# Crystals of space group Immm: formation energy and degree of spin polarisation near the Fermi level

Calculated values, PBEsol in VASP: formation energy and degree of spin polarisation near the Fermi level for 12 crystals of space group Immm, one row per crystal.

| crystal | formation energy (eV/atom) | degree of spin polarisation (%) |
|---|---|---|
| Cr3CN2 | -0.32 | 35 |
| Co2NiCu2 | 0.09 | 60 |
| CoCuAg2Sn2 | 0.09 | 27 |
| Hf2TiS6 | -1.17 | 46 |
| Zr2Ti2CrN5 | -1.61 | 4 |
| Co4Rh | 0.06 | 40 |
| Co2Cu3 | 0.09 | 54 |
| CrGa4 | 0.14 | 40 |
| EuZnSn | -0.55 | 79 |
| Mn3Al4 | -0.05 | 38 |
| MnFeNi5Pd | -0.06 | 37 |
| Fe7Co | -0.01 | 33 |

The degree of spin polarisation near the Fermi level does not follow the formation energy in any obvious way here. Averaged over the 5 crystals that contain cobalt, the formation energy is 0.06 eV/atom. For the rest it is -0.52 eV/atom.